This table holds calculated densities of states near the Fermi level for 11 crystals that contain gold. The method was r2SCAN+SOC, and the program was VASP. Geometry relaxation was done separately, using r2SCAN. Mean atomic mass is a property of the formula, not an output of the calculations.

| crystal | structure | mean atomic mass (u) | DOS within 0.2 eV of the Fermi level (states/eV per atom) |
|---|---|---|---|
| GaAuS2 | P-3m1 | 83 | 0.2 |
| InCu4Au | F-43m | 94 | 0.4 |
| MnCoAuGe | F-43m | 96 | 0.4 |
| GaAuSe2 | P-3m1 | 106 | 0.3 |
| TiAu | P4/nmm | 122 | 0.5 |
| VAu | P4/nmm | 124 | 0.6 |
| GaAuTe2 | P-3m1 | 130 | 0.4 |
| In4Au3Sn2 | P-3m1 | 143 | 0.3 |
| ZrAu | P4/nmm | 144 | 0.5 |
| AuPd | CsCl type | 152 | 0.7 |
| TaAu | P4/nmm | 189 | 0.9 |

In most cases, where the density of states near the Fermi level is higher, the mean atomic mass is higher. TiAu goes against this. Its density of states near the Fermi level is higher than that of In4Au3Sn2 (0.5 states/eV per atom against 0.3 states/eV per atom). Yet its mean atomic mass is lower (122 u against 143 u).